We calculate the minimum direct gap, density and mean nearest-neighbour distance of 13 crystals that contain germanium with r2SCAN in VASP 6.6.1 and collect the values in the table below.

| crystal | minimum direct gap (eV) | density (g/cm³) | mean nearest-neighbour distance (Å) |
|---|---|---|---|
| Ge2As2Te3S2 (Cm) | 0.4 | 4.957 | 2.49 |
| Si5Ge6Pb (Cm) | 0.2 | 4.774 | 2.42 |
| Si5Ge7 (Pm) | 0.8 | 4.158 | 2.39 |
| ZnCu2GeSe2S2 (Fmm2) | 0.4 | 5.033 | 2.31 |
| Cu2GeS3 (Cc) | 0.4 | 4.484 | 2.25 |
| Si2Ge2SnC (Imm2) | 0.6 | 4.819 | 2.12 |
| GeSiO3 (cubic perovskite) | 2.8 | 5.391 | 1.94 |
| ZrHfGe2O8 (Amm2) | 1.7 | 7.039 | 1.93 |
| GeTe2O6 (P2_1/c) | 4.5 | 5.123 | 1.88 |
| HfGeO4 (P4/nbm) | 4.7 | 8.624 | 1.85 |
| Si2GeN4 (R3m) | 3.2 | 4.988 | 1.84 |
| MgZnGe2O6 (Cm) | 1.1 | 5.109 | 1.83 |
| GeC (Iba2) | 0.8 | 6.068 | 1.76 |

The table shows a tendency for the minimum direct gap to decrease as the mean nearest-neighbour distance increases. Compare GeTe2O6 with GeC: GeTe2O6 has the larger mean nearest-neighbour distance (1.88 Å versus 1.76 Å) but the larger minimum direct gap (4.5 eV versus 0.8 eV). The minimum direct gap peaks at 4.7 eV for HfGeO4 and bottoms out at 0.2 eV for Si5Ge6Pb. The mean minimum direct gap is 3.0 eV for the 5 crystals that contain oxygen and 0.9 eV for all others.